Below you will find 7 crystals that contain strontium, each with its maximum zone-centre phonon frequency without LO shift, bulk modulus and Debye temperature as calculated in SevenNet 0.13.0 with SevenNet-0+D3(BJ).

| crystal | max. phonon at Γ, no LO shift (cm⁻¹) | bulk modulus (GPa) | elastic Debye temperature (K) |
|---|---|---|---|
| SrLi3GaTe4 (P-43m) | 362.4 | 25 | 166.25 |
| SrLi3InTe4 (P-43m) | 329.9 | 26 | 149.42 |
| SrLi3AlTe4 (P-43m) | 368.7 | 26 | 172.78 |
| Sr2I2O (Cmmm) | 343.2 | 33 | 187.79 |
| Sr2TaInO6 (P4/mmm) | 798.3 | 152 | 451.47 |
| SrTaNO2 (P4mm) | 637.7 | 166 | 485.32 |
| SrCaHf2O6 (P4/mmm) | 817.9 | 170 | 492.92 |

There is a tendency for a higher bulk modulus to go with a higher Debye temperature. It is a tendency, not a strict rule. The tendency does not hold for SrLi3InTe4 and SrLi3GaTe4. Although SrLi3InTe4 has a higher bulk modulus (26 GPa against 25 GPa), its Debye temperature (149.42 K) is lower than that of SrLi3GaTe4 (166.25 K).

Look at SrLi3AlTe4 172.78 K, SrLi3GaTe4 166.25 K, SrLi3InTe4 149.42 K, where just one element goes down the periodic table within its group. The Debye temperature decreases throughout. The Debye temperature is highest for SrCaHf2O6 (492.92 K) and lowest for SrLi3InTe4 (149.42 K). Whether all of these crystals can be made is not something these calculations show. Some of them exist only on paper.